**Calculated maximum gap near the Fermi level and maximum atomic spin moment of point defects in crystals that contain oxygen**

The table lists the maximum gap near the Fermi level and maximum atomic spin moment of 9 point defects in crystals that contain oxygen, calculated with PBEsol in Quantum ESPRESSO.

```
crystal	crystal structure	defect	max. gap near the Fermi level (eV)	max. spin moment of an atom (μB)
Si2N2O	Cmc2_1	N vacancy, cell of 29 atoms	1.81	0.060
CsCuO	Cmcm	12.5% F	0.31	0.136
AlGaIn2O6	P-6m2	25% Mg	1.59	0.291
AlHO2	Pmn2_1	H interstitial, cell of 33 atoms	2.55	0.435
SnSiO4	P2	4.17% N	1.54	0.495
SrTiO3	P4/mmm	16.7% N, +1% biaxial strain in the (001) plane	0.71	0.511
Ga2CdSnO6	P-3m1	Ga vacancy, cell of 29 atoms	0.43	0.709
CaSO4	Pmn2_1	S vacancy, cell of 23 atoms	3.05	1.590
Cr2O3	R-3c	Cr interstitial, cell of 41 atoms	0.49	2.109
```

At the extremes of maximum atomic spin moment stand the Cr interstitial in Cr2O3 with 2.109 μB and the N vacancy in Si2N2O with 0.060 μB. No evident pattern links the maximum gap near the Fermi level to the maximum atomic spin moment among these crystals.